## Crystals that contain mercury: minimum direct gap, Poisson's ratio and entropy at 298 K

Calculated minimum direct gap, Poisson's ratio and entropy at 298 K of 7 crystals that contain mercury (r2SCAN, VASP).

```
crystal,structure,minimum direct gap (eV),Poisson's ratio,entropy at 298 K (J/(K·mol of atoms))
HgS,P3_221,1.9,0.2371,43.2
CaHgO2,R-3m,3.3,0.4021,27.0
Cu2HgSiSe4,I-42m,0.2,0.3315,38.5
Cu2HgSiS4,I-42m,0.7,0.3315,31.9
HgSe,P3_221,1.3,0.2291,50.3
HgTe,P3_221,1.1,0.2141,56.3
Cu2HgSiTe4,I-42m,0.3,0.3031,41.9
```

Crystals with a higher Poisson's ratio mostly have a lower entropy at 298 K.